Comparing point defects in crystals that contain titanium by substitution energy, change in volume per atom and distance to the site's neighbours

The table below lists the substitution energy, change in volume per atom and distance to the site's neighbours of 15 point defects in crystals that contain titanium, all calculated with MACE-MPA-0 in MACE.

\begin{tabular}{lrrrrr}
\hline
crystal & crystal structure & defect & substitution energy (eV) & change in volume (\%) & mean distance to neighbours (Å) \\
\hline
Ca3TiBi2C & P-6m2 & S-doped, cell of 28 atoms & -1.409 & -0.4 & 3.5018 \\
TiIr3 & Cu3Au type & Hf-doped, cell of 32 atoms & -0.102 & 0.9 & 2.7884 \\
TiCrC2 & R-3m & Mo-doped, cell of 28 atoms & 0.194 & 2.2 & 2.1120 \\
TiWN2 & P-6m2 & Bi-doped, cell of 36 atoms & 5.707 & 3.1 & 2.3609 \\
TiNbB2 & Amm2 & Zr-doped, cell of 28 atoms & 0.762 & 1.8 & 2.4763 \\
PbTiO3 & P4mm & Ga-doped, cell of 30 atoms & 0.374 & 0.1 & 1.9213 \\
ZrTiN2 & R-3m & Mo-doped, cell of 28 atoms & 2.564 & 0.3 & 2.2375 \\
TiO2 & I4\_1/amd & Bi-doped, cell of 30 atoms & 6.863 & 4.9 & 2.2311 \\
ZrHfTiN3 & Imm2 & O-doped, cell of 30 atoms & -1.604 & 0.4 & 2.3518 \\
Ti2Pt2SiGe & P-4m2 & As-doped, cell of 24 atoms & 0.465 & 0.0 & 2.6089 \\
TiTaAl4 & Amm2 & Zn-doped, cell of 36 atoms & 0.310 & -0.2 & 2.8310 \\
HfTiBN & R3m & Pb-doped, cell of 28 atoms & 5.505 & 2.2 & 2.4567 \\
Ti2CN & P4/mmm & Zr-doped, cell of 32 atoms & 0.712 & 1.9 & 2.2139 \\
BaSr2Ti3O9 & P-3m1 & Cl-doped, cell of 30 atoms & 2.725 & 4.1 & 2.4167 \\
Ti5CN4 & I4/m & Sn-doped, cell of 30 atoms & 6.142 & 2.0 & 2.1753 \\
\hline
\end{tabular}

A higher substitution energy tends to go with a larger change in volume per atom in this table. The trend is not without exceptions. The substitution energy of Mo-doped ZrTiN2 is higher than that of Mo-doped TiCrC2, 2.564 eV compared with 0.194 eV, but the change in volume per atom of Mo-doped ZrTiN2 is smaller: 0.3 % against 2.2 %. Of all the crystals here, Bi-doped TiO2 has the highest substitution energy, at 6.863 eV, and O-doped ZrHfTiN3 the lowest substitution energy, at -1.604 eV. Energies are quoted for neutral defects, with the pure elements serving as the source and sink of atoms.